The table lists mean nearest-neighbour distance, surface energy, band gap and ionisation energy for 9 films with (111) faces. All values were calculated at the r2SCAN level with the unnamed plane-wave code.

| crystal | crystal structure | film | mean nearest-neighbour distance (Å) | surface energy (J/m²) | band gap (eV) | ionisation energy (eV) |
|---|---|---|---|---|---|---|
| YB6(111) | Pm-3m | 4.7 Å | 1.789 | 1.580 | 0.23 | 4.551 |
| Cu2O(111) | Pn-3m | 7.3 Å | 1.832 | 0.992 | 0.76 | 4.849 |
| Mg2C(111) | antifluorite | 9.4 Å | 2.345 | 0.968 | 0.87 | 2.981 |
| CaF2(111) | fluorite | 18.8 Å | 2.348 | 0.495 | 7.64 | 8.505 |
| CdF2(111) | fluorite | 15.8 Å | 2.333 | 0.476 | 3.91 | 8.598 |
| SrF2(111) | fluorite | 10.2 Å | 2.488 | 0.441 | 7.21 | 8.091 |
| Li2Se(111) | antifluorite | 17.4 Å | 2.572 | 0.337 | 3.68 | 4.752 |
| Cs2SnCl6(111) | Fm-3m | 12.4 Å | 2.720 | 0.084 | 3.36 | 7.139 |
| Cs2TeCl6(111) | Fm-3m | 12.1 Å | 2.802 | 0.079 | 2.97 | 6.239 |

A larger band gap mostly goes with a higher ionisation energy. Li2Se(111) and Cs2TeCl6(111) do not follow this tendency. The band gap of Li2Se(111) is larger (3.68 eV vs. 2.97 eV), yet its ionisation energy is lower than that of Cs2TeCl6(111) (4.752 eV vs. 6.239 eV). Mean ionisation energy: 8.398 eV for the 3 crystals that contain fluorine, 5.085 eV for the rest.